**Computed formation energy, volume per atom and effective electron mass across crystals of space group P-1**

Calculated with HSE06+D3(BJ) in the unnamed code, the formation energy, volume per atom and effective electron mass of 11 crystals of space group P-1 are collected in the table below. Calculations of this kind do not show whether all of these crystals can be made, and some exist only on paper.

| crystal | formation energy (eV/atom) | volume per atom (Å³) | electron mass (mₑ) |
|---|---|---|---|
| HgH4C3NF2 | −0.47 | 9.99 | 1.15 |
| TeH2C6S2I2 | 0.25 | 19.13 | 0.62 |
| HgH4C3NCl2 | −0.29 | 13.89 | 1.81 |
| PH2C8OF3 | −0.37 | 12.13 | 3.45 |
| PH13C16O2 | −0.13 | 9.55 | 2.18 |
| HgH4C3Br2N | −0.27 | 15.20 | 1.28 |
| PH2SeC8F3 | −0.25 | 12.77 | 3.38 |
| C8NCl4 | 0.13 | 16.11 | 4.44 |
| C4S3Cl4 | 0.00 | 20.84 | 1.47 |
| C4S3Br4 | 0.07 | 22.55 | 1.50 |
| SnAs2H22C16Br6F2 | −0.28 | 13.51 | 1.56 |

Crystals with a higher formation energy mostly have a larger volume per atom as well, though not in every case. Compare PH13C16O2 with HgH4C3NCl2. The formation energy of PH13C16O2 is higher (−0.13 eV/atom against −0.29 eV/atom), yet its volume per atom (9.55 Å³) is smaller than that of HgH4C3NCl2 (13.89 Å³).

Likewise, TeH2C6S2I2 shows a higher formation energy than C4S3Br4 (0.25 eV/atom vs. 0.07 eV/atom), while its volume per atom is smaller (19.13 Å³ vs. 22.55 Å³). The largest volume per atom in the table belongs to C4S3Br4 (22.55 Å³), the smallest to PH13C16O2 (9.55 Å³). Mean volume per atom: 20.84 Å³ for the 3 crystals that contain sulfur, 12.89 Å³ for all others.